Point defects in crystals that contain molybdenum: change in volume per atom and distance to the site's neighbours

Below are change in volume per atom and distance to the site's neighbours for 9 point defects in crystals that contain molybdenum. All values come from PET-OMAD-S calculations run in UPET.

| crystal | crystal structure | defect | change in volume (%) | mean distance to neighbours (Å) |
|---|---|---|---|---|
| ZrHfMo4 | F-43m | V-doped, cell of 24 atoms | −1.548 | 3.10 |
| TlMo3Se3 | P6_3/m | Ag-doped, cell of 28 atoms | −0.685 | 3.46 |
| NbMo3N4 | P-6m2 | W-doped, cell of 32 atoms | −0.293 | 2.14 |
| NbMo2 | P-3m1 | 25% Ta | 0.058 | 2.76 |
| Mo3P2C | R32 | O-doped, cell of 24 atoms | 0.442 | 2.37 |
| W3Mo2Si10 | C2/m | 5% Al | 0.540 | 2.63 |
| WMo3N4 | P-6m2 | 6.25% S | 2.809 | 2.31 |
| TaMoCN | P-6m2 | P-doped, cell of 32 atoms | 3.056 | 2.32 |
| MoH | P4_2/mmc | 25% F | 10.598 | 2.11 |

For most crystals, the larger the change in volume per atom, the smaller the distance to the site's neighbours. Compare W3Mo2Si10 with 5% Al and W-doped NbMo3N4. With 0.540 %, the change in volume per atom of W3Mo2Si10 with 5% Al is larger than the −0.293 % of W-doped NbMo3N4, yet its distance to the site's neighbours, 2.63 Å, is larger than 2.14 Å.

Ag-doped TlMo3Se3 has the largest distance to the site's neighbours in the table (3.46 Å), and MoH with 25% F has the smallest distance to the site's neighbours (2.11 Å). A mean distance to the site's neighbours of 2.26 Å holds for the 3 crystals that contain nitrogen. The rest average 2.74 Å.